## Crystals of space group Imm2 compared by mean nearest-neighbour distance and density

Below are mean nearest-neighbour distance and density of 15 crystals of space group Imm2. None of the values is measured. They were computed in VASP 6.6.1 with PBEsol. Unlike the other columns, the mean atomic mass is taken from the formula.

| crystal | mean nearest-neighbour distance (Å) | mean atomic mass (u) | density (g/cm³) |
|---|---|---|---|
| TiRuMo2CN | 2.0244 | 61.1 | 8.7 |
| In5As2P3 | 2.5623 | 81.7 | 5.1 |
| TaVC2 | 2.1382 | 64.0 | 10.4 |
| SrCaCu3O5 | 2.0409 | 39.8 | 5.7 |
| Mg5Te2Se2S | 2.5920 | 56.7 | 3.4 |
| Cd3TeSe2 | 2.6659 | 103.8 | 5.7 |
| PdPt | 2.7413 | 150.8 | 17.0 |
| Ca3MgCdO5 | 2.2841 | 33.7 | 4.4 |
| Si9Ge5 | 2.3795 | 44.0 | 3.5 |
| Mg5TeSe2S2 | 2.5165 | 47.1 | 3.0 |
| Ta5VC3N3 | 2.0530 | 86.1 | 12.6 |
| Hf3Ti | 3.0086 | 145.8 | 11.9 |
| Al2In5As6N | 2.4853 | 78.0 | 5.3 |
| La2GaCo2As | 2.5726 | 90.1 | 7.4 |
| Cd2HgTe3 | 2.8133 | 134.7 | 6.5 |

No crystal here exceeds Hf3Ti in mean nearest-neighbour distance, at 3.0086 Å. None falls below TiRuMo2CN, at 2.0244 Å. The mean atomic mass and the mean nearest-neighbour distance tend to rise together. Crystals with a higher mean atomic mass mostly have a larger mean nearest-neighbour distance.

Compare Ta5VC3N3 with Mg5Te2Se2S. The mean atomic mass of Ta5VC3N3 is higher, at 86.1 u against 56.7 u. The mean nearest-neighbour distance of Ta5VC3N3 is smaller, at 2.0530 Å against 2.5920 Å. This breaks the trend. One more case is TiRuMo2CN against Ca3MgCdO5. For mean atomic mass, TiRuMo2CN has 61.1 u and Ca3MgCdO5 has 33.7 u. For mean nearest-neighbour distance, TiRuMo2CN has 2.0244 Å and Ca3MgCdO5 has 2.2841 Å. TiRuMo2CN thus combines the higher mean atomic mass with the smaller mean nearest-neighbour distance.